## Maximum shift of a host atom, defect formation energy and outward shift of the neighbours of point defects in crystals that contain antimony

Here the maximum shift of a host atom, defect formation energy and outward shift of the neighbours of 16 point defects in crystals that contain antimony are shown. Each value was calculated in SevenNet, with SevenNet-l3i5+D3(BJ) as the method.

<table>
<tr><th>crystal</th><th>crystal structure</th><th>defect</th><th>max. shift of a host atom (Å)</th><th>defect formation energy (eV)</th><th>mean outward shift of neighbours (Å)</th></tr>
<tr><td>AlIn4Sb2P3</td><td>R3m</td><td>P vacancy (site 2 of 3), cell of 29 atoms</td><td>0.668</td><td>2.09</td><td>-0.43</td></tr>
<tr><td>Ga6Sb2As3P</td><td>Pmm2</td><td>Ga vacancy (site 3 of 6), cell of 23 atoms</td><td>0.331</td><td>2.47</td><td>-0.31</td></tr>
<tr><td>Sb4Se3S3</td><td>P2_1/m</td><td>Sb vacancy (next to 5 S and 1 Se), cell of 39 atoms</td><td>0.326</td><td>1.76</td><td>0.07</td></tr>
<tr><td>In3SbAs2</td><td>P3m1</td><td>As vacancy (site 1 of 4), cell of 35 atoms</td><td>0.911</td><td>1.91</td><td>-0.52</td></tr>
<tr><td>Sb4Te3Se3</td><td>C2/m</td><td>Te vacancy (6-fold site), cell of 29 atoms</td><td>0.292</td><td>1.11</td><td>-0.17</td></tr>
<tr><td>Al3SbAs2</td><td>P3m1</td><td>Al vacancy (site 3 of 6), cell of 35 atoms</td><td>0.320</td><td>2.72</td><td>-0.25</td></tr>
<tr><td>Al4GaSb2As3</td><td>R3m</td><td>Sb-on-Al antisite (site 1 of 4), cell of 30 atoms</td><td>0.243</td><td>1.76</td><td>0.22</td></tr>
<tr><td>Al2Ga2SbAs3</td><td>R3m</td><td>As vacancy (next to 4 Al), cell of 31 atoms</td><td>0.722</td><td>3.48</td><td>-0.41</td></tr>
<tr><td>AlInSbAs</td><td>R3m</td><td>Al-on-Sb antisite, cell of 28 atoms</td><td>0.112</td><td>1.83</td><td>-0.06</td></tr>
<tr><td>AlGaSbP</td><td>Cm</td><td>Sb vacancy, −1.5% biaxial strain in the (10-10) plane, cell of 35 atoms</td><td>0.662</td><td>1.60</td><td>-0.43</td></tr>
<tr><td>Sb6Te5Se4</td><td>Cm</td><td>Se-on-Te antisite (site 5 of 5), cell of 30 atoms</td><td>0.111</td><td>-0.38</td><td>-0.09</td></tr>
<tr><td>Al2SbAs</td><td>P3m1</td><td>Al-on-As antisite, cell of 36 atoms</td><td>0.131</td><td>2.48</td><td>0.08</td></tr>
<tr><td>Al4SbAs2P</td><td>Pm</td><td>As-on-P antisite, cell of 32 atoms</td><td>0.084</td><td>0.25</td><td>0.08</td></tr>
<tr><td>Al3SbAsP</td><td>Cm</td><td>P-on-Sb antisite, cell of 36 atoms</td><td>0.241</td><td>-1.00</td><td>-0.22</td></tr>
<tr><td>B5SbAs4</td><td>R3m</td><td>As vacancy (site 2 of 4), cell of 29 atoms</td><td>0.068</td><td>3.85</td><td>0.04</td></tr>
<tr><td>GaIn5Sb2P4</td><td>C222</td><td>In vacancy (site 3 of 3), cell of 23 atoms</td><td>0.210</td><td>2.91</td><td>-0.19</td></tr>
</table>

The smallest outward shift of the neighbours in this set, -0.52 Å, belongs to the As vacancy in In3SbAs2, and the largest outward shift of the neighbours, 0.22 Å, belongs to the Sb-on-Al antisite in Al4GaSb2As3. It can be seen that outward shift of the neighbours and maximum shift of a host atom mostly run in opposite directions: the crystals with a larger outward shift of the neighbours usually have a smaller maximum shift of a host atom. Not all crystals follow the trend, as the Sb vacancy in Sb4Se3S3 and the In vacancy in GaIn5Sb2P4 show. The outward shift of the neighbours is larger for the Sb vacancy in Sb4Se3S3 (0.07 Å versus -0.19 Å), but the maximum shift of a host atom of the Sb vacancy in Sb4Se3S3, 0.326 Å, is larger than that of the In vacancy in GaIn5Sb2P4, 0.210 Å. A further exception is found for the Sb-on-Al antisite in Al4GaSb2As3 and the Se-on-Te antisite in Sb6Te5Se4. The larger outward shift of the neighbours is held by the Sb-on-Al antisite in Al4GaSb2As3 (0.22 Å against -0.09 Å), yet its maximum shift of a host atom is larger: 0.243 Å compared with 0.111 Å for the Se-on-Te antisite in Sb6Te5Se4.

Neutral defects are assumed, and the defect energies are calculated for atoms exchanged with the pure elements.